# Gap between filled and empty levels and maximum atomic spin moment of point defects in crystals that contain oxygen: calculated values

Calculations with PBE0 in the unnamed code were made for 8 point defects in crystals that contain oxygen, and the gap between filled and empty levels and maximum atomic spin moment obtained from them are listed below. Before these calculations, the structures had been relaxed with a different method, r2SCAN.

| crystal | crystal structure | defect | gap between filled and empty levels (eV) | max. spin moment of an atom (μB) |
|---|---|---|---|---|
| BiVO4 | I4_1/a | middle pair of Cl dopants, cell of 24 atoms | 3.763 | 0.7 |
| GaCuW2O8 | P2 | 12.5% N | 3.800 | 0.7 |
| Li6BrClO2 | P4/mmm | Ni-doped, cell of 30 atoms | 4.035 | 0.8 |
| ZrO2 | Pca2_1 | Zr vacancy, cell of 23 atoms | 1.879 | 0.9 |
| InBO3 | R-3c | B vacancy, cell of 39 atoms | 2.457 | 0.9 |
| HfVO4 | P2_1 | Li interstitial, cell of 25 atoms | 1.950 | 1.4 |
| MgZn5O6 | Cm | 20% Fe | 1.226 | 3.3 |
| Li4Nb3Mn3Te2O16 | Cm | Mn-on-Li antisite (site 4 of 4), cell of 28 atoms | 1.749 | 4.2 |

Among the crystals of the table, Ni-doped Li6BrClO2 had the largest gap between filled and empty levels, at 4.035 eV, and MgZn5O6 with 20% Fe the smallest, at 1.226 eV. The maximum atomic spin moment and the gap between filled and empty levels largely ran against each other: a larger maximum atomic spin moment usually came with a smaller gap between filled and empty levels. One exception was Ni-doped Li6BrClO2: its maximum atomic spin moment was larger than that of BiVO4 (middle pair of Cl dopants) (0.8 μB against 0.7 μB), yet its gap between filled and empty levels, 4.035 eV, was larger than the 3.763 eV of BiVO4 (middle pair of Cl dopants).